The mean nearest-neighbour distance, density and formation energy shown below were not measured but calculated, with PET-OMat-S in UPET, for 10 crystals of space group Immm. The mean atomic mass in the table is not a result of the calculations. It follows directly from the chemical formula.

| crystal | mean nearest-neighbour distance (Å) | mean atomic mass (u) | density (g/cm³) | formation energy (eV/atom) |
|---|---|---|---|---|
| ScAl2N3 | 2.0547 | 23 | 4.08 | -1.408 |
| ZrTi2Ta2N5 | 2.1750 | 62 | 9.67 | -1.444 |
| Zr3Ti2N5 | 2.1933 | 44 | 6.53 | -1.757 |
| Hf3C2N | 2.2975 | 96 | 12.95 | -1.345 |
| CoRu3 | 2.4630 | 91 | 11.27 | 0.363 |
| Al2Os | 2.5780 | 81 | 8.61 | -0.250 |
| Sc2MnS3 | 2.5791 | 40 | 3.81 | -1.437 |
| Cu2Pt | 2.6209 | 107 | 13.49 | -0.124 |
| NiIr2 | 2.6312 | 148 | 18.37 | -0.024 |
| Hf2NiRu | 2.7561 | 129 | 12.92 | -0.574 |

Reading down the column, we find that the formation energy is highest for CoRu3, at 0.363 eV/atom, and lowest for Zr3Ti2N5, at -1.757 eV/atom. There is a clear trend between the formation energy and the mean atomic mass. On the whole, the crystals with a higher formation energy also show a higher mean atomic mass. The comparison of CoRu3 with Hf2NiRu goes against the trend. Although CoRu3 has the higher formation energy of the two, 0.363 eV/atom rather than -0.574 eV/atom, its mean atomic mass is lower: 91 u against 129 u. The mean formation energy is -1.488 eV/atom for the 4 crystals that contain nitrogen and -0.341 eV/atom for the crystals that remain.